Calculated volume per atom and elastic constant C33 of crystals of space group P6_3mc

Listed below are 15 crystals of space group P6_3mc together with their volume per atom and elastic constant C33. All values were calculated with PBEsol using GPAW 26.7.0.

| crystal | volume per atom (Å³) | C33 (GPa) |
|---|---|---|
| VAlC2 | 11.555 | 179 |
| HfSiC2 | 13.075 | 267 |
| ZrSiC2 | 13.167 | 248 |
| NaSnN | 17.235 | 89 |
| CaAlPO | 17.342 | 119 |
| CaAlAsO | 18.413 | 108 |
| CaAlSbO | 21.213 | 89 |
| LiTlGe | 21.553 | 76 |
| CaAlBiO | 22.231 | 80 |
| LiMgSb | 23.568 | 42 |
| SiSn | 26.858 | 132 |
| KSnP | 28.703 | 48 |
| RbSnAs | 32.710 | 43 |
| CsSnAs | 34.815 | 45 |
| KSnBi | 37.536 | 28 |

A tendency can be seen for the elastic constant C33 to be lower in crystals whose volume per atom is larger. This does not hold for every pair. SiSn has a larger volume per atom than NaSnN (26.858 Å³ against 17.235 Å³), but a higher elastic constant C33 (132 GPa against 89 GPa).